Table entries give the density and mean nearest-neighbour distance for 10 crystals of two elements. These values come from SevenNet-l3i5 calculations carried out in SevenNet 0.13.0. The column of mean atomic masses is derived from the formula, not from the calculations.

| crystal | density (g/cm³) | mean nearest-neighbour distance (Å) | mean atomic mass (u) |
|---|---|---|---|
| Ir2Ru (CdI2 type) | 18.75 | 2.707 | 161.84 |
| Hf2Cu (cubic Laves) | 10.76 | 3.005 | 140.18 |
| NdCd (CsCl type) | 7.38 | 3.348 | 128.32 |
| PtMo3 (Pm-3n) | 12.67 | 2.584 | 120.73 |
| PdSn4 (Ccce) | 7.78 | 2.817 | 116.25 |
| TaB (rock salt) | 12.90 | 2.311 | 95.88 |
| NiSb (NiAs type) | 8.55 | 2.596 | 90.23 |
| NiCu (P-6m2) | 9.02 | 2.494 | 61.12 |
| CoNi3 (I4/mmm) | 9.00 | 2.481 | 58.75 |
| CsO2 (I4/mmm) | 3.73 | 1.901 | 54.97 |

The mean atomic mass and the mean nearest-neighbour distance tend to increase together. The tendency does not hold for Ir2Ru and NdCd. Of the two, Ir2Ru has the higher mean atomic mass, at 161.84 u compared with 128.32 u. Its mean nearest-neighbour distance, however, is smaller: 2.707 Å compared with 3.348 Å. The mean nearest-neighbour distance ranges from 1.901 Å for CsO2 to 3.348 Å for NdCd.